### Calculated density and mean nearest-neighbour distance of crystals of four elements

The table lists the density and mean nearest-neighbour distance of 8 crystals of four elements, calculated with PBE+SOC in the unnamed plane-wave code.

| crystal | structure | density (g/cm³) | mean nearest-neighbour distance (Å) |
|---|---|---|---|
| RbSrIBr2 | P4/mmm | 3.278 | 3.290 |
| RbPbIBr2 | P4/mmm | 4.222 | 3.272 |
| RbSnIBr2 | P4/mmm | 3.770 | 3.213 |
| RbGeIBr2 | P4/mmm | 3.977 | 3.054 |
| CdHgTeSe | P3m1 | 6.489 | 2.736 |
| KTi2BiO6 | Fm-3m | 6.027 | 2.126 |
| ZrHf2TiO8 | C222 | 6.299 | 2.021 |
| LuYAl2O6 | I-42m | 6.735 | 1.972 |

Crystals with a higher density mostly have a smaller mean nearest-neighbour distance. Compare RbPbIBr2 and RbSnIBr2: the density is 4.222 g/cm³ against 3.770 g/cm³, so higher for RbPbIBr2, but the mean nearest-neighbour distance of RbPbIBr2, 3.272 Å, is larger than the 3.213 Å of RbSnIBr2. RbSrIBr2 has the largest mean nearest-neighbour distance in the table, 3.290 Å, and LuYAl2O6 the smallest, 1.972 Å.